The table below contains 9 crystals of space group R3m that contain tellurium, together with their lattice parameter a and basal-plane lattice thermal conductivity at 300 K as calculated in VASP with PBEsol.

| crystal | a (Å) | basal-plane lattice thermal conductivity at 300 K (W/(m K)) |
|---|---|---|
| Mg2Cd2TeS3 | 4.1770 | 5.2 |
| Mg2ZnCd2Te5 | 4.5149 | 4.7 |
| Zn2TeS | 4.0465 | 9.8 |
| Cd5TeSeS3 | 4.2473 | 3.8 |
| Mg2BeCd2Te5 | 4.4463 | 3.8 |
| Mg2Cd2HgTe5 | 4.5875 | 2.7 |
| CuGeAsTe | 4.0990 | 10.8 |
| Zn5TeSeS3 | 3.9310 | 10.4 |
| Cd5Te2Se3 | 4.4214 | 4.4 |

As a general tendency, the basal-plane lattice thermal conductivity at 300 K is lower where the lattice parameter a is larger. The tendency does not hold for every pair. For Mg2ZnCd2Te5, the lattice parameter a is larger than for Cd5TeSeS3 (4.5149 Å and 4.2473 Å), but the basal-plane lattice thermal conductivity at 300 K is higher (4.7 W/(m K) and 3.8 W/(m K)). For the 6 crystals that contain cadmium, the basal-plane lattice thermal conductivity at 300 K averages 4.1 W/(m K). The other crystals average 10.3 W/(m K).